We calculated net spin moments per atom for 7 crystals that contain neodymium with PW91 in FLEUR, and the results are collected in the table below. We did not relax the structures in this step. That had already been done with PBEsol. The mean atomic mass column is worked out from the formula and is not an output of the calculations.

| crystal | net moment per atom (μB) | mean atomic mass (u) |
|---|---|---|
| Nd2AlGaO6 (R-3) | 0.60 | 48.1 |
| NdNi2Si2 (I4/mmm) | 0.68 | 63.6 |
| Nd2CuO4 (I4/mmm) | 0.82 | 59.4 |
| Nd2NiSi3 (P-6m2) | 1.10 | 71.9 |
| Nd2O3 (P-3m1) | 1.20 | 67.3 |
| Nd2Se3 (P-3m1) | 1.20 | 105.1 |
| NdSm (NiAs type) | 5.24 | 147.3 |

The largest net spin moment per atom in the table belongs to NdSm, at 5.24 μB, and the smallest to Nd2AlGaO6, at 0.60 μB. In most cases a higher mean atomic mass goes along with a larger net spin moment per atom. Compare NdNi2Si2 with Nd2CuO4: NdNi2Si2 has the higher mean atomic mass, 63.6 u against 59.4 u, and still its net spin moment per atom is smaller, 0.68 μB against 0.82 μB.